Calculated density and mean nearest-neighbour distance of crystals that contain tin

Calculations with vdW-DF-cx in VASP yield the density and mean nearest-neighbour distance of the 17 crystals that contain tin in the table. No calculation is needed for the mean atomic mass, which follows from the formula.

```
crystal             mean atomic mass (u)  density (g/cm³)  mean nearest-neighbour distance (Å)
Mg6SiGeSn (Imm2)                   40.58              2.9                                2.781
Si7Sn (Amm2)                       39.41              3.0                                2.384
Si3Sn (Fmm2)                       50.74              3.4                                2.420
SnSeS (P3m1)                       76.58              5.3                                2.643
Ge5Sn3 (P3m1)                      89.91              5.4                                2.567
GeSn (Imm2)                        95.67              5.4                                2.629
CdSnS2 (P4/mmm)                    73.81              5.6                                2.791
Sn2AsI (R-3m)                     109.81              6.1                                3.010
Si2GeSn3N8 (Cm)                    42.64              6.3                                1.922
Sn2PbP2 (P-4m2)                   101.31              6.8                                2.815
SnPbSeS (R3m)                     109.24              6.9                                2.935
SnSb (P6/mmm)                     120.23              7.2                                3.068
SnSb (CsCl type)                  120.23              7.5                                3.262
TaInSn2O6 (P4/mmm)                 62.92              7.6                                2.148
Cu4AgSn (F-43m)                    80.13              9.4                                2.601
Cu4PdSn (F-43m)                    79.89              9.7                                2.570
Pd2SnBi (P-6m2)                   135.13             10.7                                2.765
```

- Where the mean nearest-neighbour distance is larger, the mean atomic mass is mostly higher too.
- An exception is Mg6SiGeSn: its mean nearest-neighbour distance is larger than that of Ge5Sn3 (2.781 Å against 2.567 Å), yet its mean atomic mass is lower (40.58 u against 89.91 u).
- The mean nearest-neighbour distance ranges from 1.922 Å for Si2GeSn3N8 to 3.262 Å for SnSb (CsCl type).
- The mean nearest-neighbour distance hardly separates Mg6SiGeSn from Pd2SnBi, at 2.781 Å and 2.765 Å, while the mean atomic mass does, at 40.58 u and 135.13 u.